### Crystals that contain hafnium: minimum direct gaps

We calculated the minimum direct gaps of 12 crystals that contain hafnium. The method was HSE06@PBE. The calculations ran in GPAW. Structure relaxation was done separately, with PBE. The mean atomic mass comes from the formula alone. No calculation was needed for it.

```
crystal    structure  minimum direct gap (eV)  mean atomic mass (u)
CaHfTa2O8         P2                     5.97                    59
HfMoO5        Pmn2_1                     2.44                    51
Zr2HfGeO8         P1                     5.85                    47
HfSnO4        P2_1/m                     3.98                    60
HfSi2O6         C222                     6.89                    37
HfSe2       I4_1/amd                     1.37                   112
HfGe3F10        Pmmm                     4.43                    42
HfPbO4          Cmmm                     2.25                    75
HfO2        fluorite                     5.54                    70
Ca2HfSnO6       I4/m                     5.66                    47
Hf5GeN8         R-3m                     1.80                    77
ZrHf2SnO8       Amm2                     4.60                    58
```

No crystal in the table has a minimum direct gap above that of HfSi2O6, which is 6.89 eV. No crystal has one below that of HfSe2, which is 1.37 eV. Compare the mean atomic mass with the minimum direct gap. Where the mean atomic mass is higher, the minimum direct gap tends to be smaller. Not every pair follows the trend. For CaHfTa2O8, the mean atomic mass is 59 u and the minimum direct gap is 5.97 eV. For HfGe3F10, they are 42 u and 4.43 eV. So CaHfTa2O8 has the higher mean atomic mass but the larger minimum direct gap. The mean minimum direct gap is 4.80 eV for the 9 crystals that contain oxygen. It is 2.53 eV for the others.